Below are the change in volume per atom and distance to the site's neighbours for 16 point defects in crystals that contain oxygen. I computed every value with CHGNet 0.3.0 in the chgnet package.

```
crystal  crystal structure                      defect  change in volume (%)  mean distance to neighbours (Å)
TaInO4                P2/c                     3.12% P                 2.454                            2.487
HfO2                P2_1/c                    12.5% Cd                 2.001                            2.326
SiGeN2O               P2_1                       25% S                 9.505                            2.273
ThTi2O6               C2/c                      25% In                 3.651                            2.154
TaNbO5                Immm  Zr-doped, cell of 28 atoms                 1.532                            2.105
TeO3                  R-3c   F-doped, cell of 32 atoms                 1.723                            2.092
Nb2O5                 C2/c  Sn-doped, cell of 28 atoms                 0.395                            2.075
IrO2                  Pa-3  Cr-doped, cell of 24 atoms                -0.524                            2.035
MgZnO2                P3m1  Cu-doped, cell of 36 atoms                 0.070                            2.024
SnO2              P4_2/mnm  Ti-doped, cell of 24 atoms                -1.717                            2.003
Al2CoO4             spinel  Zn-doped, cell of 28 atoms                -0.270                            1.973
Ga2O3                 C2/m                     5.56% N                 0.371                            1.933
LiOsO3                R-3c  Ni-doped, cell of 40 atoms                 0.902                            1.925
RuO2                rutile                     6.25% N                 0.737                            1.910
ZnWO4                F-43m                       25% V                -1.987                            1.729
CuO                 P6_3mc   B-doped, cell of 36 atoms                -2.620                            1.497
```

Of all rows, TaInO4 with 3.12% P shows the largest distance to the site's neighbours, at 2.487 Å. The smallest distance to the site's neighbours belongs to B-doped CuO, at 1.497 Å. On the whole the change in volume per atom goes up with the distance to the site's neighbours, with some exceptions. Cr-doped IrO2 and Ni-doped LiOsO3 do not fit the trend: distance to the site's neighbours 2.035 Å against 1.925 Å, yet change in volume per atom -0.524 % against 0.902 %, so the change in volume per atom of Cr-doped IrO2 is smaller.